Each row is one of 9 crystals that contain phosphorus, and the columns give the effective electron mass and mean nearest-neighbour distance. The numbers are calculated, using r2SCAN as implemented in VASP 6.6.1.

| crystal | structure | electron mass (mₑ) | mean nearest-neighbour distance (Å) |
|---|---|---|---|
| ZnInPTe | R3m | 0.09 | 2.47 |
| Ga2In3P5 | C2 | 0.10 | 2.42 |
| AlIn5As2P4 | P3m1 | 0.08 | 2.52 |
| Al2GaSb2P | Imm2 | 0.20 | 2.48 |
| Al4As3P | Pmm2 | 0.30 | 2.42 |
| Zn2PHS5 | P-1 | 1.34 | 1.95 |
| Ga2In2AsP3 | R3m | 0.08 | 2.45 |
| AlGaIn4P6 | Cm | 0.12 | 2.47 |
| GaPO4 | Pnma | 0.43 | 1.59 |

In general, a larger mean nearest-neighbour distance comes with a smaller effective electron mass in this table, with some exceptions. Not every pair fits. For Al2GaSb2P the mean nearest-neighbour distance is 2.48 Å and for Ga2In2AsP3 it is 2.45 Å, so Al2GaSb2P is ahead there. Its effective electron mass, however, is larger: 0.20 mₑ for Al2GaSb2P, 0.08 mₑ for Ga2In2AsP3.